# Computed elastic constant C33 and elastic constant C44 of crystals of space group P-6m2 that contain bromine

The table lists 11 crystals of space group P-6m2 that contain bromine with their elastic constant C33 and elastic constant C44, calculated with PET-MAD-S 1.6 in UPET 0.3.1.

| crystal | C33 (GPa) | C44 (GPa) |
|---|---|---|
| KTiPBr2 | 78 | 23.8 |
| KSn2AsBr2 | 61 | 20.5 |
| KZrPBr2 | 66 | 19.5 |
| La2BrNF2 | 99 | 9.3 |
| Na2BrN | 47 | 8.7 |
| Cs3BrCl2 | 27 | 8.6 |
| Cs3Br2Cl | 25 | 8.3 |
| Rb4PBr | 16 | 7.7 |
| Cs3IBr2 | 22 | 7.4 |
| Rb3BrCl2 | 33 | 6.7 |
| Cs3HBr2 | 28 | 4.0 |

KTiPBr2 has the highest elastic constant C44 in the table, 23.8 GPa, and Cs3HBr2 the lowest, 4.0 GPa. A higher elastic constant C44 tends to go with a higher elastic constant C33 in this table. For Cs3Br2Cl and Rb3BrCl2, the elastic constant C44 is 8.3 GPa and 6.7 GPa, and the elastic constant C33 is 25 GPa and 33 GPa. Here the crystal with the higher elastic constant C44 has the lower elastic constant C33, against the tendency. The 3 crystals that contain potassium have a mean elastic constant C44 of 21.3 GPa, the others one of 7.6 GPa.